**A table of lattice parameter b and lattice parameter a for crystals of space group P2_1/m that contain nitrogen**

The table lists lattice parameter b and lattice parameter a for 7 crystals of space group P2_1/m that contain nitrogen. All values were obtained from PET-OMat-S+D3(BJ) calculations in UPET.

| crystal | b (Å) | a (Å) |
|---|---|---|
| Si2GeN4 | 2.967 | 7.74 |
| Ge2SiN4 | 3.029 | 7.89 |
| Sc3AlN4 | 3.097 | 5.37 |
| Ge2SnN4 | 3.198 | 8.28 |
| Sc3InN4 | 3.211 | 5.52 |
| GeSn2N4 | 3.316 | 8.55 |
| BaCSNCl | 4.617 | 5.87 |

With 8.55 Å, the lattice parameter a of GeSn2N4 is the largest in the set. At the other end, Sc3AlN4 has 5.37 Å. Across these crystals, lattice parameter a does not follow lattice parameter b in any evident way.